# Table of computed band gap and effective hole mass for crystals of two elements

This table gives calculated values of the band gap and effective hole mass for 12 crystals of two elements. The calculations used rSCAN and were carried out in Quantum ESPRESSO. The calculations rest on crystal structures obtained beforehand by relaxation with r2SCAN. The column for mean atomic mass is derived from the composition of each crystal rather than from the calculations.

| crystal | band gap (eV) | hole mass (mₑ) | mean atomic mass (u) |
|---|---|---|---|
| Li3P (P6_3/mmc) | 1.04 | 0.66 | 12.9 |
| Si3N4 (P6_3/m) | 5.01 | 1.02 | 20.0 |
| LiCl (rock salt) | 7.11 | 1.15 | 21.2 |
| MgS (wurtzite) | 4.04 | 0.70 | 28.2 |
| NaCl (rock salt) | 5.87 | 1.31 | 29.2 |
| Y2O3 (P-3m1) | 4.69 | 0.93 | 45.2 |
| ZnS (wurtzite) | 2.71 | 0.47 | 48.7 |
| CdF2 (fluorite) | 3.59 | 2.71 | 50.1 |
| NaBr (rock salt) | 4.84 | 1.01 | 51.4 |
| KBr (rock salt) | 4.87 | 1.37 | 59.5 |
| CuI (zinc blende) | 1.66 | 0.51 | 95.2 |
| AgI (zinc blende) | 1.73 | 0.47 | 117.4 |

In general, the effective hole mass tends to be larger where the band gap is larger. One deviation concerns Si3N4 and CdF2. The band gap is larger for Si3N4, at 5.01 eV against 3.59 eV, but the effective hole mass of Si3N4, 1.02 mₑ, is smaller than that of CdF2, 2.71 mₑ.